Table of computed surface energy and mean nearest-neighbour distance for films that contain iron

For 12 films that contain iron, the table reports the surface energy and mean nearest-neighbour distance. All entries come from PET-OMat-S calculations that we run in UPET.

```
crystal	crystal structure	film	surface energy (J/m²)	mean nearest-neighbour distance (Å)
FePd3(111)	Cu3Au type	6.6 Å	1.46	2.6843
FePt(110)	P4/mmm	5.7 Å	2.21	2.6314
FeSb2(010)	Pnnm	12.9 Å	0.88	2.5670
FeCo2Pd2(100)	C2/m	10.9 Å	1.98	2.4778
FeCo2Pd(110)	P4mm	7.5 Å	2.04	2.4402
Fe3Co(100)	Pmma	5.9 Å	2.47	2.4341
FeNi3(100)	Pmmn	4.0 Å	2.03	2.4289
FeGe(001)	P2_13	4.7 Å	1.03	2.4139
MnAlFe2(110)	Heusler	4.0 Å	2.27	2.3906
Fe5Co2(110)	C2/m	3.8 Å	2.54	2.3609
CeFeCoP2(100)	I-4m2	7.5 Å	1.45	2.3346
FeN(110)	zinc blende	10.5 Å	1.38	1.7913
```

The entries do not reveal a consistent dependence of the surface energy on the mean nearest-neighbour distance. The mean nearest-neighbour distance ranges from 1.7913 Å for FeN(110) to 2.6843 Å for FePd3(111). FeCo2Pd(110) and FeGe(001) have nearly the same mean nearest-neighbour distance (2.4402 Å and 2.4139 Å) but clearly different surface energy (2.04 J/m² and 1.03 J/m²).